Computed band gaps for crystals of space group P-4m2

Calculations with PBEsol, run in FLEUR MaX-R8.1, supply the band gaps of the 13 crystals of space group P-4m2 in the table. The structures we use had previously been relaxed with a different method, r2SCAN. Unlike the other columns, the mean atomic mass needs no calculation, since the formula fixes it. As a rule, PBEsol underestimates band gaps compared with measurement.

| crystal | mean atomic mass (u) | band gap (eV) |
|---|---|---|
| YNbO4 | 40.97 | 1.65 |
| Ba2CdSe2F2 | 83.29 | 1.78 |
| LaNbO4 | 49.30 | 1.34 |
| SiGe3 | 61.49 | 0.22 |
| LuNbO4 | 55.31 | 1.40 |
| ScNbO4 | 33.64 | 1.86 |
| ZnSnP2 | 61.51 | 0.48 |
| Zr2GaSb3 | 102.91 | 0.00 |
| InCuSe2 | 84.08 | 0.00 |
| In2SbAs | 106.58 | 0.00 |
| Pt2IN | 132.77 | 0.00 |
| Ge3C | 57.48 | 0.00 |
| SiGe2Sn | 73.01 | 0.00 |

Crystals with a higher mean atomic mass tend to have a smaller band gap. Compare Ba2CdSe2F2 with Ge3C: the mean atomic mass of Ba2CdSe2F2, 83.29 u, exceeds that of Ge3C, 57.48 u, yet the band gap of Ba2CdSe2F2, 1.78 eV, is larger than the 0.00 eV of Ge3C. The band gap drops step by step as one element descends its group: ScNbO4 1.86 eV, YNbO4 1.65 eV, LaNbO4 1.34 eV. The mean atomic mass hardly separates Ba2CdSe2F2 from InCuSe2, at 83.29 u and 84.08 u, while the band gap does, at 1.78 eV and 0.00 eV.